The chgnet package calculations at the CHGNet 0.3.0+D3(BJ) level gave the distance to the site's neighbours and change in volume per atom of the 9 point defects in crystals that contain oxygen listed here.

```
crystal    crystal structure                      defect  mean distance to neighbours (Å)  change in volume (%)
ScAlO3                  Pnma                    8.33% As                             2.65                  23.7
Mg2H2O3                P-3m1   P-doped, cell of 28 atoms                             2.39                  10.6
Al2O3                   R-3c                     16.7% P                             2.28                  19.9
Al3GaO6                   R3  Cd-doped, cell of 40 atoms                             2.23                   2.6
ZrHfO4                    Pc                     6.25% N                             2.21                   0.6
MgZnGe2O6                 R3  Cd-doped, cell of 40 atoms                             2.15                   1.8
Y2O3                    R-3c  Ti-doped, cell of 30 atoms                             2.08                  −3.5
Sr3Ti2O7              I4/mmm  Ga-doped, cell of 48 atoms                             1.99                   0.0
BaSi6N8O                Imm2  Ga-doped, cell of 32 atoms                             1.85                   2.2
```

Crystals with a larger change in volume per atom mostly have a larger distance to the site's neighbours. Compare Ga-doped BaSi6N8O and ZrHfO4 with 6.25% N: the change in volume per atom is 2.2 % against 0.6 %, the distance to the site's neighbours 1.85 Å against 2.21 Å, so Ga-doped BaSi6N8O combines a larger change in volume per atom with a distance to the site's neighbours that is smaller. Averaged over the 3 crystals that contain aluminium, the distance to the site's neighbours is 2.39 Å. The remaining crystals average 2.11 Å. The largest distance to the site's neighbours belongs to ScAlO3 with 8.33% As, the smallest to Ga-doped BaSi6N8O.